# Calculated band gap and bulk modulus of crystals of three elements

We calculated the band gap and bulk modulus of 10 crystals of three elements with WC. The calculations used GPAW 26.7.0. The table gives the results. Unlike the other columns, the mean atomic mass needs no calculation. The formula gives it.

| crystal | structure | band gap (eV) | bulk modulus (GPa) | mean atomic mass (u) |
|---|---|---|---|---|
| Sr2TeSe | P4/mmm | 1.8 | 40.1 | 95.5 |
| Ba3PbO | Pm-3m | 0.0 | 40.4 | 127.0 |
| Sr3PbO | Pm-3m | 0.0 | 47.0 | 97.2 |
| Ca3PbO | Pm-3m | 0.0 | 57.4 | 68.7 |
| ScNiBi | half-Heusler | 0.2 | 101.7 | 104.2 |
| ScPdAs | half-Heusler | 0.5 | 119.8 | 75.4 |
| ScNiP | half-Heusler | 0.6 | 142.4 | 44.9 |
| Mg3ZnO4 | P4/mmm | 2.6 | 164.9 | 25.3 |
| ZrCoP | half-Heusler | 1.3 | 182.4 | 60.4 |
| KTaO3 | cubic perovskite | 2.1 | 202.3 | 53.6 |

In most cases, a higher mean atomic mass goes with a lower bulk modulus. Compare ScNiBi with Sr2TeSe. The mean atomic mass of ScNiBi is higher, at 104.2 u against 95.5 u. But its bulk modulus is higher, at 101.7 GPa against 40.1 GPa.

Band gaps from WC are usually smaller than measured ones.